The following table reports calculated values of the longitudinal speed of sound, transverse speed of sound, lattice parameter a and shear modulus for 8 crystals of space group P-3m1 that contain tellurium, obtained at the SevenNet-l3i5 level in SevenNet.

| crystal | longitudinal speed of sound (km/s) | transverse speed of sound (km/s) | a (Å) | shear modulus (GPa) |
|---|---|---|---|---|
| Ge2SnTeSe2 | 3.9 | 2.243 | 4.183 | 29.46 |
| Sn3Te2S | 3.5 | 1.901 | 4.373 | 21.60 |
| SnPb2TeSe2 | 3.1 | 1.716 | 4.432 | 21.60 |
| CdGe2Te3 | 3.3 | 1.711 | 4.272 | 18.78 |
| Pb3Te2S | 3.0 | 1.641 | 4.503 | 20.86 |
| MgMn2Te3 | 3.2 | 1.590 | 4.251 | 14.35 |
| Ag3Bi2SbTe6 | 3.0 | 1.493 | 4.413 | 16.98 |
| PdPtTe2 | 3.3 | 1.053 | 4.240 | 11.48 |

In most of these crystals a higher longitudinal speed of sound is matched by a smaller lattice parameter a, although this holds as a tendency rather than a rule. One departure from the trend concerns Sn3Te2S and MgMn2Te3. Although the longitudinal speed of sound of Sn3Te2S is higher, at 3.5 km/s compared with 3.2 km/s, its lattice parameter a is larger, 4.373 Å against 4.251 Å.